Results: net spin moment per atom, mean nearest-neighbour distance, density and band gap of crystals that contain oxygen

All 10 crystals that contain oxygen in the table were calculated in VASP with PBEsol, and the net spin moment per atom, mean nearest-neighbour distance, density and band gap given are the resulting values. PBEsol tends to give band gaps that are smaller than those measured. Bear in mind that such calculations cannot tell us whether each of these crystals can be made, and some exist only on paper.

```
crystal             net moment per atom (μB)  mean nearest-neighbour distance (Å)  density (g/cm³)  band gap (eV)
BaSrFeCuO6 (F-43m)                     0.348                                 2.06             6.28           0.00
Sr2TiCrO6 (Fm-3m)                      0.200                                 2.07             5.43           0.00
Mn2WSiO7 (Cm)                          0.909                                 1.78             5.22           1.00
V2Si2O7 (Fd-3m)                        0.364                                 1.82             4.75           0.58
CrW2S6O3 (Cmmm)                        0.205                                 2.01             3.96           0.00
TiNi4GeO8 (F-43m)                      0.571                                 1.88             5.75           0.48
NiPtO2 (R-3m)                          0.254                                 1.94            11.35           0.00
TaVO4 (Pmma)                           0.331                                 1.86             4.61           0.00
MnFeO3 (R3c)                           1.401                                 1.91             5.57           0.00
ZnCd2CuO4 (Amm2)                       0.121                                 2.02             6.60           0.00
```

Of all the entries, Sr2TiCrO6 comes out with the largest mean nearest-neighbour distance (2.07 Å) and Mn2WSiO7 with the smallest mean nearest-neighbour distance (1.78 Å). Crystals with a larger mean nearest-neighbour distance mostly show a smaller band gap, with some exceptions. Comparing TiNi4GeO8 and TaVO4 shows an exception. The mean nearest-neighbour distance is larger for TiNi4GeO8 (1.88 Å) than for TaVO4 (1.86 Å). The band gap, however, is larger for TiNi4GeO8 (0.48 eV) than for TaVO4 (0.00 eV).